This table brings together 6 crystals with the Heusler structure and reports their density and lattice parameter a, which we compute with PET-OMAD-S in UPET 0.3.1. The mean atomic mass does not come from the calculations but follows directly from the formula.

```
crystal  mean atomic mass (u)  density (g/cm³)  a (Å)
CaLaCd2                100.95            5.947   7.67
LiMg2Ga                 31.32            2.886   6.61
LiMg2Tl                 64.98            5.258   6.90
Y2TlAg                 122.52            8.279   7.33
LiMg2Pd                 40.49            4.088   6.41
LiAg2Sn                 85.35            8.091   6.54
```

On the whole, the mean atomic mass grows with the lattice parameter a: where the lattice parameter a is larger, the mean atomic mass is mostly higher too. Compare CaLaCd2 with Y2TlAg: the lattice parameter a of CaLaCd2, 7.67 Å, exceeds that of Y2TlAg, 7.33 Å, yet the mean atomic mass of CaLaCd2, 100.95 u, is lower than the 122.52 u of Y2TlAg. The 3 crystals that contain magnesium have a mean lattice parameter a of 6.64 Å, the others one of 7.18 Å. At the top of the range in lattice parameter a stands CaLaCd2 with 7.67 Å. At the bottom stands LiMg2Pd with 6.41 Å.